### Computed density of states near the Fermi level, defect formation energy and maximum shift of a host atom of point defects in crystals that contain caesium

This page collects 7 point defects in crystals that contain caesium together with their density of states near the Fermi level, defect formation energy and maximum shift of a host atom, which we calculated with PBEsol using the unnamed plane-wave code.

| crystal | crystal structure | defect | DOS within 0.4 eV of the Fermi level (states/eV per atom) | defect formation energy (eV) | max. shift of a host atom (Å) |
|---|---|---|---|---|---|
| Cs2HgGeCl6 | Amm2 | Cs interstitial, cell of 31 atoms | 0.05 | −0.943 | 1.1 |
| CsSrGa4H4 | P2/m | H vacancy (site 2 of 2), cell of 39 atoms | 0.17 | 0.679 | 0.4 |
| CsCd4As3 | R-3m | As vacancy (4-fold site), cell of 31 atoms | 0.13 | 1.329 | 1.0 |
| CsAgF3 | I4/mcm | Ag vacancy, cell of 29 atoms | 0.24 | 1.384 | 0.4 |
| CsO2 | I4/mmm | O interstitial, −2% biaxial strain in the (001) plane, cell of 25 atoms | 1.16 | 1.475 | 0.5 |
| CsOs2O6 | Fd-3m | Cs vacancy, cell of 35 atoms | 0.61 | 3.595 | 0.2 |
| CsMn2P2 | I4/mmm | P vacancy, cell of 24 atoms | 0.67 | 3.612 | 0.1 |

As a rule of thumb for this table, a higher density of states near the Fermi level goes along with a higher defect formation energy, though not in every case. The tendency does not hold for the H vacancy in CsSrGa4H4 and the As vacancy in CsCd4As3. Although the density of states near the Fermi level of the H vacancy in CsSrGa4H4 is higher (0.17 states/eV per atom against 0.13 states/eV per atom), its defect formation energy is lower than that of the As vacancy in CsCd4As3 (0.679 eV against 1.329 eV). The highest density of states near the Fermi level in the table belongs to the O interstitial in CsO2 (1.16 states/eV per atom), and the lowest to the Cs interstitial in Cs2HgGeCl6 (0.05 states/eV per atom).

All defects here are neutral, and the energies are given for atoms exchanged with the pure elements.